# Calculated volume per atom and longitudinal speed of sound of crystals of three elements

The following table summarizes the volume per atom and longitudinal speed of sound calculated for 8 crystals of three elements, where every calculation used r2SCAN in the unnamed plane-wave code.

```
crystal,structure,volume per atom (Å³),longitudinal speed of sound (km/s)
AlInO3,cubic perovskite,9.85,7.315
Mg2SnO4,Imma,11.54,7.198
TaSeN,P4/nmm,13.93,5.045
SiGeO4,I-4,15.26,4.538
Ta4GeC3,P-43m,16.13,4.498
LaAuSb2,P4/nmm,26.48,3.413
Cs3RbH4,Pm-3m,31.32,2.452
ZnHg2Te3,Imm2,32.98,3.019
```

In general, a larger volume per atom goes along with a lower longitudinal speed of sound in this set. This trend does not hold for every pair, however. Of ZnHg2Te3 and Cs3RbH4, ZnHg2Te3 has the larger volume per atom (32.98 Å³ against 31.32 Å³), yet its longitudinal speed of sound (3.019 km/s) is higher than that of Cs3RbH4 (2.452 km/s). The longitudinal speed of sound ranges from 2.452 km/s for Cs3RbH4 to 7.315 km/s for AlInO3. For the 3 crystals that contain oxygen, the mean longitudinal speed of sound amounts to 6.350 km/s, whereas the other crystals have a mean of 3.685 km/s.